Density and elastic constant C13 across crystals that contain aluminium

For 12 crystals that contain aluminium, the density and elastic constant C13 were computed at the r2SCAN level with the unnamed code. The table gives the results.

```json
[
  {"crystal": "Al3NiPtRh (P4mm)", "density (g/cm³)": 9.22, "C13 (GPa)": 179.3},
  {"crystal": "Ti2Al5Mo (P4/mmm)", "density (g/cm³)": 4.38, "C13 (GPa)": 81.9},
  {"crystal": "Al2NiRu (P4/mmm)", "density (g/cm³)": 7.05, "C13 (GPa)": 121.7},
  {"crystal": "Al3NiPtIr (P4mm)", "density (g/cm³)": 11.05, "C13 (GPa)": 186.8},
  {"crystal": "AlGa3Sb4 (P-4m2)", "density (g/cm³)": 5.18, "C13 (GPa)": 38.1},
  {"crystal": "Al3BiO6 (R3)", "density (g/cm³)": 6.42, "C13 (GPa)": 94.8},
  {"crystal": "GaAlAs2 (P3m1)", "density (g/cm³)": 4.48, "C13 (GPa)": 31.5},
  {"crystal": "Sc2AlCo (P4/mmm)", "density (g/cm³)": 4.13, "C13 (GPa)": 73.6},
  {"crystal": "Al5AgWMo (P4/mmm)", "density (g/cm³)": 7.10, "C13 (GPa)": 77.7},
  {"crystal": "AlCuC2O6 (R-3)", "density (g/cm³)": 3.85, "C13 (GPa)": 59.1},
  {"crystal": "GaAlP2 (P-4m2)", "density (g/cm³)": 3.23, "C13 (GPa)": 63.9},
  {"crystal": "AlGa2AsP2 (P3m1)", "density (g/cm³)": 3.97, "C13 (GPa)": 38.7}
]
```

- In most pairs of crystals, the one with the higher density also has the higher elastic constant C13.
- Compare GaAlAs2 and GaAlP2: the density is 4.48 g/cm³ for GaAlAs2 and 3.23 g/cm³ for GaAlP2, while the elastic constant C13 is 31.5 GPa and 63.9 GPa. Against the tendency, the elastic constant C13 of GaAlAs2 is lower.
- Another exception appears for AlGa3Sb4 and Sc2AlCo. The density of AlGa3Sb4 is higher (5.18 g/cm³ against 4.13 g/cm³), while its elastic constant C13 of 38.1 GPa is lower than the 73.6 GPa of Sc2AlCo.
- The density is highest for Al3NiPtIr at 11.05 g/cm³ and lowest for GaAlP2 at 3.23 g/cm³.
- The mean density is 9.11 g/cm³ for the 3 crystals that contain nickel and 4.75 g/cm³ for the remaining ones.

These results say nothing about whether every crystal here can be made. Some of them exist only on paper.